The band gaps of 8 crystals of space group Cm in this table come from WC calculations in SIESTA. Atomic positions and cells were first relaxed with PBEsol. The mean atomic mass is not a calculated result. It follows from the formula.

| crystal | band gap (eV) | mean atomic mass (u) |
|---|---|---|
| TaAl2Co3 | 0.000 | 68.62 |
| Ta2NbW3C6 | 0.000 | 89.87 |
| ZnHg3Te2Se2 | 0.000 | 135.04 |
| TaNb2AsP2 | 0.000 | 83.94 |
| BiSbTe2Se2 | 0.279 | 123.98 |
| Ba3TiAl2O8 | 2.296 | 45.84 |
| AlGa3O6 | 2.561 | 33.21 |
| Li4SiGeO6 | 4.141 | 18.71 |

The mean atomic mass and the band gap tend to move in opposite directions: a higher mean atomic mass mostly comes with a smaller band gap. BiSbTe2Se2 does not fit this trend. Its mean atomic mass is higher than that of TaAl2Co3 (123.98 u against 68.62 u), yet its band gap is larger (0.279 eV against 0.000 eV). The 3 crystals that contain oxygen have a mean band gap of 2.999 eV, the others one of 0.056 eV. WC tends to give band gaps smaller than those measured.